The table lists the Debye temperature and degree of spin polarisation near the Fermi level of 7 crystals that contain rhodium, calculated with PBEsol in VASP.

\begin{tabular}{lrr}
\hline
crystal & elastic Debye temperature (K) & degree of spin polarisation (\%) \\
\hline
MnRh (CsCl type) & 438.0 & 76 \\
NiAg2Rh (P4/mmm) & 316.6 & 50 \\
Zn2RhRu (Heusler) & 369.3 & 38 \\
Co2NiRh (Pmm2) & 488.4 & 34 \\
Fe3RhN (Pm-3m) & 509.0 & 16 \\
CoRh (Cmcm) & 442.6 & 12 \\
Al3CoNiRh (P4mm) & 537.8 & 12 \\
\hline
\end{tabular}

Al3CoNiRh has the highest Debye temperature in the table, at 537.8 K, and NiAg2Rh the lowest, at 316.6 K. Crystals with a higher degree of spin polarisation near the Fermi level mostly have a lower Debye temperature. Fe3RhN and CoRh go the other way. Fe3RhN has the higher degree of spin polarisation near the Fermi level, 16 % against 12 %, and still its Debye temperature is higher, 509.0 K against 442.6 K. For the 3 crystals that contain cobalt, the Debye temperature averages 489.6 K. The rest average 408.2 K.